For 11 crystals of space group C2 that contain oxygen, the table gives the volume per atom and transverse speed of sound, as calculated with MACE-MPA-0 in MACE.

| crystal | volume per atom (Å³) | transverse speed of sound (km/s) |
|---|---|---|
| TiGe2O6 | 16.334 | 2.463 |
| LiAl4Ag3O8 | 13.019 | 2.748 |
| Li3Cu5O4 | 12.938 | 1.865 |
| WSnO5 | 12.424 | 2.993 |
| Na4IrRuO6 | 11.809 | 2.826 |
| Mg3ZnSi4O12 | 11.405 | 4.088 |
| TaNb3Ga4O16 | 11.084 | 3.289 |
| Na2AlGaSi4O12 | 10.693 | 4.524 |
| SnC3O8 | 9.896 | 3.669 |
| Li4ZrTiO6 | 9.699 | 4.373 |
| GeC2O6 | 9.613 | 4.433 |

The volume per atom tends to be smaller where the transverse speed of sound is higher. This does not hold for Na2AlGaSi4O12 and Li4ZrTiO6. The transverse speed of sound of Na2AlGaSi4O12, 4.524 km/s, exceeds the 4.373 km/s of Li4ZrTiO6, but the volume per atom of Na2AlGaSi4O12 is larger: 10.693 Å³ against 9.699 Å³. Range of the volume per atom: from 9.613 Å³ for GeC2O6 to 16.334 Å³ for TiGe2O6.